## Gap between filled and empty levels and maximum atomic spin moment of point defects in crystals that contain tin

Below are the gap between filled and empty levels and maximum atomic spin moment of 12 point defects in crystals that contain tin. They were calculated with HSE06. The program was VASP. The structures used here were not relaxed with the same method. Their relaxation had been done with PBEsol.

| crystal | crystal structure | defect | gap between filled and empty levels (eV) | max. spin moment of an atom (μB) |
|---|---|---|---|---|
| SnPbTeS | R3m | Te vacancy, cell of 27 atoms | 0.0 | 0.00 |
| SnPbTe2 | R-3m | Sn-on-Te antisite, cell of 28 atoms | 0.1 | 0.00 |
| SnTe | rock salt | Sn vacancy, cell of 31 atoms | 0.0 | 0.05 |
| Si3SnO8 | C2 | Al-doped, cell of 24 atoms | 0.0 | 0.16 |
| Ge2SnTe2Se | P3m1 | 12.5% B | 0.2 | 0.23 |
| Sn2SeS3 | R-3m | Bi-doped, cell of 24 atoms | 0.0 | 0.29 |
| SnS2 | Fd-3m | P-doped, cell of 24 atoms | 0.5 | 0.31 |
| Si4GeSnN8 | Pm | Ga-doped, cell of 28 atoms | 0.0 | 0.31 |
| Cs2SnBr6 | Fm-3m | 4.17% Se | 1.3 | 0.53 |
| Si2GeSn3N8 | C2 | Sn vacancy (site 2 of 2), cell of 27 atoms | 0.8 | 0.59 |
| GeSnO4 | P-42_1m | Sn vacancy, cell of 23 atoms | 1.0 | 0.70 |
| HfSnO4 | Cmmm | Hf vacancy, cell of 23 atoms | 0.2 | 0.74 |

Where the maximum atomic spin moment is larger, the gap between filled and empty levels is usually larger too. Bi-doped Sn2SeS3 and the Sn-on-Te antisite in SnPbTe2 form an exception. Bi-doped Sn2SeS3 has the larger maximum atomic spin moment of the two, with 0.29 μB against 0.00 μB. Its gap between filled and empty levels, however, is smaller, with 0.0 eV against 0.1 eV.

The Hf vacancy in HfSnO4 and Cs2SnBr6 with 4.17% Se form another exception. The Hf vacancy in HfSnO4 has the larger maximum atomic spin moment, at 0.74 μB against 0.53 μB. Yet its gap between filled and empty levels is smaller, at 0.2 eV against 1.3 eV. Of the crystals in the table, 4 contain tellurium. For these, the maximum atomic spin moment averages 0.07 μB. For the rest, it averages 0.45 μB.